Calculations with LDA, carried out in CP2K, yielded the mean nearest-neighbour distance, longitudinal speed of sound and Young's modulus of the 11 crystals that contain selenium shown in the table.

| crystal | structure | mean nearest-neighbour distance (Å) | longitudinal speed of sound (km/s) | Young's modulus (GPa) |
|---|---|---|---|---|
| GeSe | rock salt | 2.760 | 4.87 | 128.5 |
| GeSe | R3m | 2.635 | 4.20 | 89.8 |
| Cd4TeSe2S | Pmmm | 2.750 | 4.09 | 87.5 |
| Ca2TeSe | P4/mmm | 3.019 | 4.65 | 81.0 |
| Zn4TeSe3 | Pmm2 | 2.444 | 4.35 | 77.8 |
| Zn2TeSe | R3m | 2.469 | 4.17 | 73.4 |
| InCuSeS | Cc | 2.341 | 4.48 | 71.1 |
| Cd2TeSe | Pmn2_1 | 2.658 | 3.48 | 42.9 |
| Cd2TeSe | R3m | 2.660 | 3.45 | 41.8 |
| Hg2TeSe | R3m | 2.675 | 2.92 | 38.6 |
| BiSe | P2_1/c | 2.730 | 2.56 | 35.3 |

The Young's modulus ranges from 35.3 GPa for BiSe to 128.5 GPa for GeSe (rock salt). A general tendency is observed for the longitudinal speed of sound and the Young's modulus to rise together. The tendency is not followed by InCuSeS and Cd4TeSe2S. Although the longitudinal speed of sound of InCuSeS is higher (4.48 km/s against 4.09 km/s), its Young's modulus is lower than that of Cd4TeSe2S (71.1 GPa against 87.5 GPa). A similar exception is presented by Ca2TeSe in comparison with GeSe (R3m). Although a higher longitudinal speed of sound is computed for Ca2TeSe (4.65 km/s, against 4.20 km/s for GeSe (R3m)), a Young's modulus of 81.0 GPa is obtained, which is lower than the value of 89.8 GPa for GeSe (R3m). The Young's modulus decreases at every step of the series Zn2TeSe 73.4 GPa, Cd2TeSe (R3m) 41.8 GPa, Hg2TeSe 38.6 GPa, in which a single element moves down its group.